# Crystals of four elements: transverse speed of sound, Poisson's ratio and Young's modulus

This table gives transverse speed of sound, Poisson's ratio and Young's modulus for 12 crystals of four elements. Calculations done in MACE at the MACE-MPA-0 level.

```
crystal              transverse speed of sound (km/s)  Poisson's ratio  Young's modulus (GPa)
CoNiRuSi6 (Imm2)                                  2.5           0.4130                   88.8
ScTiFe2O6 (R3)                                    3.2           0.3719                  122.5
ZrTi3Pd4Sn4 (P-43m)                               2.2           0.3397                  103.9
Ge2Sn4Se3S3 (P2/m)                                2.1           0.3171                   61.1
AlGaCu2O4 (P2/m)                                  3.4           0.3134                  165.4
Fe3CoNi6Pt2 (Pm)                                  2.8           0.3060                  230.1
Hf2SnPbO6 (P4/mmm)                                2.9           0.3034                  201.6
Ti2SnPbO6 (P4/mmm)                                3.5           0.2948                  223.3
MnFe2Ni2Pt3 (Pmmm)                                2.6           0.2909                  230.6
ZrHfTiN3 (C2/m)                                   3.9           0.2819                  337.0
Li2Ta2CdO7 (I4/mmm)                               3.1           0.2651                  166.4
HfTiTaSi6 (P2)                                    4.1           0.2454                  296.0
```

CoNiRuSi6 has the highest Poisson's ratio in the table, 0.4130. HfTiTaSi6 has the lowest, 0.2454. Trend: higher Poisson's ratio, lower Young's modulus. It holds for most rows, not all.

Compare Fe3CoNi6Pt2 and Li2Ta2CdO7. Fe3CoNi6Pt2 has the higher Poisson's ratio, 0.3060 against 0.2651. But its Young's modulus is higher, 230.1 GPa against 166.4 GPa. Average Poisson's ratio: 0.2769 over the 3 crystals that contain hafnium, 0.3235 over all others.